For 12 crystals of four elements, the mean nearest-neighbour distance and density were calculated with PET-OMat-S in UPET 0.3.1 and are given in the table. The mean atomic mass is given by the composition and needs no calculation.

```
crystal      structure  mean nearest-neighbour distance (Å)  density (g/cm³)  mean atomic mass (u)
CoNi2PtSi4          Pm                                 2.31            7.813                 60.47
Li2WSnS6            R3                                 2.40            3.807                 50.88
Cu3SbTeS3           Cm                                 2.35            5.118                 67.02
Al3Ga3Sb2N4         Cm                                 2.08            5.267                 49.14
Sn4TeSe2S         Pmmm                                 2.99            5.812                 99.06
K3TaNb2O9         P4mm                                 2.12            5.160                 41.87
SiGeSn2O8          I-4                                 1.80            6.159                 38.84
Ag2GePbTe4        Ama2                                 2.73            6.409                125.75
GdZn2AgPt2        Imm2                                 2.72           12.377                131.01
TaNiSiGe            Pm                                 2.44            9.549                 85.09
Li2NiAg4Pt        R-3m                                 2.66            9.357                 87.39
ZrHfCo4Si4      P4/mmm                                 2.37            7.623                 61.78
```

In general, the mean nearest-neighbour distance is larger where the mean atomic mass is higher. The tendency does not hold for Cu3SbTeS3 and Li2WSnS6. Although Cu3SbTeS3 has a higher mean atomic mass, 67.02 u against 50.88 u, its mean nearest-neighbour distance of 2.35 Å is smaller than the 2.40 Å of Li2WSnS6. A similar exception appears for GdZn2AgPt2 relative to Sn4TeSe2S. Its mean atomic mass is higher (131.01 u against 99.06 u), while its mean nearest-neighbour distance is smaller (2.72 Å against 2.99 Å).